The table below lists the ionisation energy and minimum direct gap of 11 films that contain silicon, calculated with PBE+D3(BJ) in VASP 6.6.1. The crystal structures used here had been relaxed beforehand with PBEsol.

```
crystal	crystal structure	film	ionisation energy (eV)	minimum direct gap (eV)
LaSi(010)	Pnma	4.0 Å	2.6	0.401
SiGe2Sn(100)	Pmn2_1	10.3 Å, H-capped	4.5	0.969
SiGeSn(001)	C2/m	10.6 Å, H-capped	4.7	0.876
SiSn3(11-20)	P3m1	8.8 Å, H-capped	4.7	1.318
SnGeSiC(11-20)	P3m1	3.7 Å	4.8	0.767
SiC(110)	zinc blende	9.2 Å, H-capped	5.1	2.016
Si3N4(0001)	P6_3/m	7.3 Å	5.8	1.882
SiGeN2O(100)	P2_1	9.6 Å	6.8	2.949
Al2SiGeO7(010)	Cm	11.8 Å	7.1	3.036
SiGeO4(010)	Cmmm	12.3 Å	7.8	2.252
SiO2(100)	P4_32_12	7.5 Å	8.0	5.713
```

The largest minimum direct gap in the set belongs to SiO2(100) (5.713 eV), and the smallest belongs to LaSi(010) (0.401 eV). The minimum direct gap and the ionisation energy move largely in step, and a higher ionisation energy is found mostly among the crystals whose minimum direct gap is larger. Compare SiGe2Sn(100) with SnGeSiC(11-20). The former has the larger minimum direct gap, 0.969 eV against 0.767 eV, but its ionisation energy is lower, 4.5 eV against 4.8 eV.